# Electron affinity and minimum direct gap in a set of films that contain tellurium

We calculated the electron affinity and minimum direct gap of 8 films that contain tellurium with rev-vdW-DF2, using VASP. The table shows the results. Before these calculations, the structures were relaxed with a different method, PBE.

```
crystal          crystal structure                     film  electron affinity (eV)  minimum direct gap (eV)
GeTe(11-20)                      –  13 Å, Ge at the surface                   4.312                    0.759
LiInTe2(110)                 I-42d                    9.2 Å                   4.161                    1.580
Ge2SnTe3(11-20)                  –  13 Å, Sn at the surface                   4.127                    0.260
ZnCd2Te3(11-20)               P3m1                    9.2 Å                   4.131                    1.331
Si5Te2O8(001)                    –   9 Å, Te at the surface                   4.257                    1.584
ZnTe(11-20)               wurtzite                    8.7 Å                   3.657                    1.876
Ge2PbTe3(11-20)                  –  13 Å, Pb at the surface                   3.896                    0.552
CdGe2Te3(11-20)                  –  13 Å, Cd at the surface                   4.481                    0.915
```

Among these crystals, the electron affinity is largest for CdGe2Te3(11-20) (4.481 eV) and smallest for ZnTe(11-20) (3.657 eV). No clear connection between the electron affinity and the minimum direct gap can be seen in this table. Ge2SnTe3(11-20) and ZnCd2Te3(11-20) have nearly the same electron affinity (4.127 eV and 4.131 eV) but clearly different minimum direct gaps (0.260 eV and 1.331 eV).